Calculations with PBE in the unnamed code gave the maximum shift of a host atom, maximum gap near the Fermi level and maximum atomic spin moment for 9 point defects in crystals that contain nitrogen, which are tabulated below.

| crystal | crystal structure | defect | max. shift of a host atom (Å) | max. gap near the Fermi level (eV) | max. spin moment of an atom (μB) |
|---|---|---|---|---|---|
| ScIn2N3 | Cmc2_1 | In vacancy (site 1 of 2), cell of 23 atoms | 0.3 | 0.432 | 0.618 |
| AlGaIn2N4 | Pm | Ga vacancy, cell of 31 atoms | 0.3 | 0.525 | 0.460 |
| Y3InN4 | R-3m | In vacancy, +1.2% biaxial strain in the (0001) plane, cell of 31 atoms | 0.1 | 1.150 | 0.123 |
| Sc3AlGa2N6 | Cm | Ga vacancy (site 1 of 2), cell of 35 atoms | 0.3 | 1.952 | 0.494 |
| Si3Ge3N8 | Pm | Si vacancy (site 1 of 3), cell of 27 atoms | 0.9 | 2.095 | 0.318 |
| Si3N4 | P6_3/m | N vacancy (site 2 of 2), cell of 41 atoms | 0.1 | 2.356 | 0.050 |
| Al5GaN6 | Cm | N vacancy (site 3 of 6), cell of 35 atoms | 0.1 | 2.505 | 0.027 |
| AlN | wurtzite | N vacancy, cell of 35 atoms | 0.0 | 2.685 | 0.022 |
| BN | wurtzite | N vacancy, cell of 47 atoms | 0.1 | 3.576 | 0.196 |

In general, a larger maximum atomic spin moment went together with a smaller maximum gap near the Fermi level, although not in every case. The tendency did not hold for the Si vacancy in Si3Ge3N8 compared with the In vacancy in Y3InN4: with a larger maximum atomic spin moment (0.318 μB against 0.123 μB), the Si vacancy in Si3Ge3N8 had a larger maximum gap near the Fermi level, 2.095 eV against 1.150 eV.

The largest maximum gap near the Fermi level in the table was found for the N vacancy in BN, at 3.576 eV, and the smallest for the In vacancy in ScIn2N3, at 0.432 eV. Averaged over the 3 crystals that contain indium, the maximum gap near the Fermi level was 0.702 eV. The remaining crystals averaged 2.528 eV.